# Effective electron mass, band gap and effective hole mass for a set of crystals of space group P3m1

This table summarizes calculated values of effective electron mass, band gap and effective hole mass for 7 crystals of space group P3m1. Each value comes from WC, as implemented in Quantum ESPRESSO.

```
crystal,electron mass (mₑ),band gap (eV),hole mass (mₑ)
HgPbSe2,0.119,0.303,0.511
InAlSb2,0.041,0.405,0.085
GaInP2,0.179,0.605,0.194
ZnSiN2,0.225,0.691,0.602
MgPbSeS,0.417,0.977,0.590
CaMg2AsP,0.381,1.216,0.290
SrMg2AsP,0.366,1.276,0.287
```

On the whole, the effective electron mass is larger where the band gap is larger, although the trend is not strict. An example of an exception is provided by SrMg2AsP and MgPbSeS. The band gap is larger for SrMg2AsP (1.276 eV) than for MgPbSeS (0.977 eV), but the effective electron mass is smaller for SrMg2AsP, at 0.366 mₑ against 0.417 mₑ.

Averaged over the 3 crystals that contain magnesium, the band gap is 1.156 eV, while the remaining crystals average 0.501 eV. In terms of band gap, the table spans from HgPbSe2, at 0.303 eV, up to SrMg2AsP, at 1.276 eV.